## Computed elastic constant C44, shear modulus and maximum zone-centre phonon frequency without LO shift for a set of crystals that contain nitrogen

For each of 8 crystals that contain nitrogen, the workflow calculated the elastic constant C44, shear modulus and maximum zone-centre phonon frequency without LO shift with PBE+D3(BJ), using Quantum ESPRESSO 7.5. The results are collected in the following table.

| crystal | structure | C44 (GPa) | shear modulus (GPa) | max. phonon at Γ, no LO shift (cm⁻¹) |
|---|---|---|---|---|
| InBAsN | P-6m2 | 2 | 24.8 | 730.12 |
| AlBSbN | P-6m2 | 5 | 32.4 | 930.53 |
| GaBAsN | P-6m2 | 7 | 42.8 | 911.23 |
| AlBAsN | P-6m2 | 9 | 46.1 | 956.67 |
| AlBPN | P-6m2 | 10 | 50.6 | 1020.62 |
| ZnSiN2 | R3m | 75 | 91.9 | 1010.49 |
| InN | zinc blende | 78 | 51.3 | 450.21 |
| AlBPN | R3m | 85 | 120.5 | 854.46 |

For most pairs of crystals in the table, the one whose shear modulus is higher also has the higher elastic constant C44. A counterexample appears with ZnSiN2 and InN: with 91.9 GPa against 51.3 GPa, ZnSiN2 has the higher shear modulus, and still its elastic constant C44 is lower, at 75 GPa compared with 78 GPa. The highest elastic constant C44 in this set belongs to AlBPN (R3m) (85 GPa), and the lowest elastic constant C44 belongs to InBAsN (2 GPa).